Formation energy, mean nearest-neighbour distance and density of crystals of space group C2/m

The following table gathers 11 crystals of space group C2/m, together with their formation energy, mean nearest-neighbour distance and density as calculated at the MACE-MPA-0 level in MACE 0.3.16. Unlike the other columns, the mean atomic mass was not calculated but simply follows from the formula of each crystal.

```
crystal       mean atomic mass (u)  formation energy (eV/atom)  mean nearest-neighbour distance (Å)  density (g/cm³)
CuAu7                       180.29                        0.00                                 2.86            17.15
Ti2Co3Pt2Ir                 106.86                       -0.54                                 2.65            13.03
Sn5Se3S2                     89.46                       -0.42                                 2.95             5.57
LiAg3Cl4                     59.04                       -0.86                                 2.71             4.64
Ca4CSI2                      57.27                       -1.19                                 2.77             3.55
AlBiO3                       56.79                       -2.06                                 1.98             7.18
Hf2Ti3NbC6                   55.46                       -0.86                                 2.22             8.21
Y4HfTi2SnO14                 44.21                       -3.35                                 2.07             5.82
NaAgO2                       40.71                       -0.81                                 2.13             4.93
NaScSn2O6                    40.14                       -2.15                                 2.04             4.52
YSc4N5                       33.88                       -1.88                                 2.25             4.60
```

- If you plot the mean nearest-neighbour distance against the formation energy, most points follow a rising trend, so a higher formation energy usually means a larger mean nearest-neighbour distance.
- You can see an exception in NaAgO2 and Ca4CSI2: NaAgO2 has the higher formation energy of the two, -0.81 eV/atom compared with -1.19 eV/atom, and still its mean nearest-neighbour distance (2.13 Å) is smaller than that of Ca4CSI2 (2.77 Å).
- Averaged over the 4 crystals that contain oxygen, the formation energy comes to -2.09 eV/atom, compared with -0.82 eV/atom for the rest of the table.